### Table of density of states near the Fermi level, volume per atom and lattice parameter c for crystals of the WC type

VASP calculations with r2SCAN+rVV10 gave the density of states near the Fermi level, volume per atom and lattice parameter c of the 12 crystals of the WC type in the table.

| crystal | DOS within 0.2 eV of the Fermi level (states/eV per atom) | volume per atom (Å³) | c (Å) |
|---|---|---|---|
| IrRu | 0.8 | 13.8 | 4.3228 |
| TaCo | 0.9 | 14.5 | 4.1394 |
| FeNi | 0.7 | 11.0 | 4.1131 |
| AlCo | 0.5 | 11.9 | 3.7873 |
| TiCo | 1.2 | 13.2 | 3.7185 |
| ZrSe | 0.1 | 20.0 | 3.6243 |
| HfSe | 0.1 | 19.1 | 3.6004 |
| TiSe | 0.2 | 17.0 | 3.3805 |
| VSe | 0.9 | 15.3 | 3.2453 |
| InN | 0.1 | 13.0 | 2.9157 |
| TaN | 0.0 | 10.8 | 2.8859 |
| MoC | 0.2 | 10.3 | 2.8174 |

The volume per atom is largest for ZrSe (20.0 Å³) and smallest for MoC (10.3 Å³). A plot of volume per atom against lattice parameter c for these crystals would show scatter rather than a trend. Mean volume per atom: 17.9 Å³ for the 4 crystals that contain selenium, 12.3 Å³ for the remaining ones.